Calculated effective hole mass, electronic permittivity, band gap and effective electron mass for crystals that contain germanium

The table below lists effective hole mass, electronic permittivity, band gap and effective electron mass for 6 crystals that contain germanium, all calculated with r2SCAN+D3(BJ)-ATM in the unnamed plane-wave code. Before these calculations, the structures were relaxed with a different method, r2SCAN.

| crystal | structure | hole mass (mₑ) | electronic relative permittivity | band gap (eV) | electron mass (mₑ) |
|---|---|---|---|---|---|
| Ti2SiGeO8 | Immm | 1.7 | 5.3 | 1.622 | 0.75 |
| Si2Ge3SnN8 | Pm | 1.4 | 4.7 | 2.736 | 0.31 |
| Si3Ge2SnN8 | Pm | 1.4 | 4.5 | 3.081 | 0.36 |
| Mg2SiGeN4 | P2_1 | 1.6 | 4.4 | 4.056 | 0.32 |
| ScGaSiGeO7 | P1 | 3.0 | 3.4 | 4.647 | 0.47 |
| Ti2SiGeO8 | C2 | 2.1 | 2.6 | 4.579 | 3.90 |

In most cases a larger effective hole mass goes along with a larger effective electron mass. The trend breaks for Mg2SiGeN4 and Si3Ge2SnN8. With 1.6 mₑ against 1.4 mₑ, the effective hole mass of Mg2SiGeN4 is larger, while its effective electron mass of 0.32 mₑ is smaller than the 0.36 mₑ of Si3Ge2SnN8. Of all the crystals listed, Ti2SiGeO8 (C2) has the largest effective electron mass (3.90 mₑ) and Si2Ge3SnN8 the smallest (0.31 mₑ). If we split the table, the 3 crystals that contain oxygen come to 1.71 mₑ on average for effective electron mass, and the remaining ones to 0.33 mₑ.